Mean nearest-neighbour distance and formation energy computed for crystals of four elements

The table lists the mean nearest-neighbour distance and formation energy of 12 crystals of four elements, as calculated with LDA in SIESTA 5.4.2. The mean atomic mass is not a calculated result but follows from the formula.

| crystal | structure | mean atomic mass (u) | mean nearest-neighbour distance (Å) | formation energy (eV/atom) |
|---|---|---|---|---|
| Li4AgAuSb2 | P-4m2 | 72.0 | 2.7878 | −0.5244 |
| MgPb5Se2S4 | Amm2 | 112.2 | 2.7202 | −0.6758 |
| AlIn4Sb3As2 | R3m | 100.1 | 2.6658 | −0.1446 |
| LiAl2AgTe4 | I-4 | 84.9 | 2.6388 | −0.4712 |
| ZrHfTa2Si2 | Fmm2 | 114.6 | 2.6300 | −0.7096 |
| CsRbW4S12 | F-43m | 74.4 | 2.4910 | −0.6841 |
| Al4CoAgRu2 | R-3m | 59.6 | 2.4718 | −0.5192 |
| Al4TeSe2S | P3m1 | 53.2 | 2.4678 | −0.6546 |
| GaAuAsP | R3m | 93.1 | 2.3711 | 0.0507 |
| AlGaAsN | P3m1 | 46.4 | 2.0505 | −0.5619 |
| Zn2GeSnO6 | C2/m | 41.8 | 1.9082 | −1.8378 |
| PtIClO8 | R3 | 44.1 | 1.6981 | −0.1025 |

- The mean nearest-neighbour distance ranges from 1.6981 Å for PtIClO8 to 2.7878 Å for Li4AgAuSb2.
- A tendency is seen for the mean nearest-neighbour distance to be larger in crystals whose mean atomic mass is higher.
- This does not hold for ZrHfTa2Si2 and Li4AgAuSb2. The mean atomic mass of ZrHfTa2Si2 is higher, 114.6 u against 72.0 u, while its mean nearest-neighbour distance is smaller, 2.6300 Å against 2.7878 Å.

No statement on whether these crystals can be made is implied by the calculations. Some of them have not been made and exist only on paper.